# Calculated elastic constant C11, mean nearest-neighbour distance, elastic constant C12 and elastic constant C44 of crystals of three elements

For 11 crystals of three elements, the elastic constant C11, mean nearest-neighbour distance, elastic constant C12 and elastic constant C44 are given in the following table. The values were obtained from calculations with PET-MAD-S 1.6 in UPET.

```
crystal             C11 (GPa)  mean nearest-neighbour distance (Å)  C12 (GPa)  C44 (GPa)
WMo2N3 (P-3m1)            475                               2.1681      205.7        238
MgZr2Ti (P4/mmm)          110                               3.0462       30.4         44
NbMoN2 (P4/mmm)           321                               2.1854      363.8         10
ZrVRu (P-62m)             217                               2.6116      145.0         31
TaWGe4 (P4/mmm)           268                               2.7191       97.6        158
Hf4CN2 (I4/mmm)           440                               2.2439       81.5        143
AlIn2N3 (I-4m2)           287                               2.0363       58.1        108
ZnHg4S5 (I-4m2)            84                               2.5029       36.4         25
Zr2Nb3N5 (R-3m)           354                               2.2336      145.2        160
Hg2AsI (R3m)               54                               2.6890       31.4          3
Cs3Rb2Cl5 (P4/mmm)         40                               3.4952        8.0          6
```

The lowest elastic constant C44 in this set, 3 GPa, belongs to Hg2AsI, and the highest elastic constant C44, 238 GPa, belongs to WMo2N3. A higher elastic constant C11 mostly goes with a higher elastic constant C44 in this table, but not in every case.

The trend does not hold everywhere. Compared with MgZr2Ti, NbMoN2 has a higher elastic constant C11 (321 GPa against 110 GPa), but its elastic constant C44 is lower (10 GPa against 44 GPa). The table can be split into the 5 crystals that contain nitrogen and the rest. The mean elastic constant C44 is 132 GPa for the first group and 44 GPa for the second.